## Crystals that contain sulfur: minimum optical phonon frequency, density and maximum zone-centre phonon frequency without LO shift

This table records the minimum optical phonon frequency, density and maximum zone-centre phonon frequency without LO shift calculated for 11 crystals that contain sulfur. SevenNet was used with SevenNet-l3i5 throughout.

```
crystal	min. optical phonon at Γ (cm⁻¹)	density (g/cm³)	max. phonon at Γ, no LO shift (cm⁻¹)
ZrSO5 (Pnma)	-45.15	2.9	1166.05
SnS2O6 (Pa-3)	56.65	3.3	970.61
ZrTiS3O (Amm2)	-61.92	3.6	571.64
La2TiCoS6 (Fm-3m)	-145.00	4.8	434.48
GaCuSO (P3m1)	54.13	4.9	376.34
Na2OsS4 (P-62m)	-33.54	4.2	359.56
Cu2ZnSnS4 (I-4)	69.27	4.5	315.16
Zn3Cd2Se2S3 (R3m)	26.92	4.7	306.82
BaSn2PbS6 (P4/mmm)	-95.06	5.0	302.03
GaGeSbS4 (I-4m2)	-187.69	4.2	289.89
Cd5Te2SeS2 (R3m)	22.01	5.2	252.70
```

The calculated density was highest for Cd5Te2SeS2 (5.2 g/cm³) and lowest for ZrSO5 (2.9 g/cm³). Where the density was higher, the maximum zone-centre phonon frequency without LO shift was usually lower.

One counterexample was GaCuSO, whose density of 4.9 g/cm³ was higher than that of GaGeSbS4, at 4.2 g/cm³. Its maximum zone-centre phonon frequency without LO shift, 376.34 cm⁻¹, was nevertheless higher than the 289.89 cm⁻¹ found for GaGeSbS4. Of the crystals in the table, 4 contain oxygen. Their density averaged 3.7 g/cm³, whereas the others averaged 4.7 g/cm³. Negative entries in the phonon table denoted imaginary frequencies. Their presence indicated that the structure was not stable in the form computed. Not all of the crystals here are known to be makeable. Calculations of this kind did not decide this, and some exist only on paper.